Crystals of space group R-3: formation energy, band gap on the k-point mesh and maximum atomic spin moment

The rows hold 13 crystals of space group R-3. Their formation energy, band gap on the k-point mesh and maximum atomic spin moment are calculated values, obtained with PBE+U in VASP 6.6.1. Gaps under 0.1 eV are given as zero.

```
crystal      formation energy (eV/atom)  gap on the k-point mesh (eV)  max. spin moment of an atom (μB)
BaCo2As2O8                       -1.982                          2.25                               2.7
V7MnO12                          -2.309                          0.00                               4.7
EuPt5Sn                          -0.562                          0.00                               6.7
RbV3O6F                          -2.469                          1.35                               1.1
Cr4Cu3PbO12                      -1.670                          0.11                               2.8
NaTi6Mn2O13                      -3.000                          0.00                               4.6
VCuAg6F12                        -1.754                          0.00                               1.8
Ca6Cr3RhO12                      -2.733                          1.91                               2.9
BaEu2Au2                         -0.636                          0.00                               6.8
Mn6MoO12                         -1.962                          0.13                               4.0
Cr8AgO13                         -2.063                          0.00                               2.9
CoSnO3                           -1.750                          1.39                               2.7
MnCr7O12                         -2.108                          0.00                               4.6
```

EuPt5Sn has the highest formation energy in the table, -0.562 eV/atom. NaTi6Mn2O13 has the lowest formation energy, -3.000 eV/atom. Across these rows, formation energy and maximum atomic spin moment vary without a clear pattern. The crystals that contain oxygen, 10 of them, have a mean formation energy of -2.205 eV/atom. For those that do not, it is -0.984 eV/atom.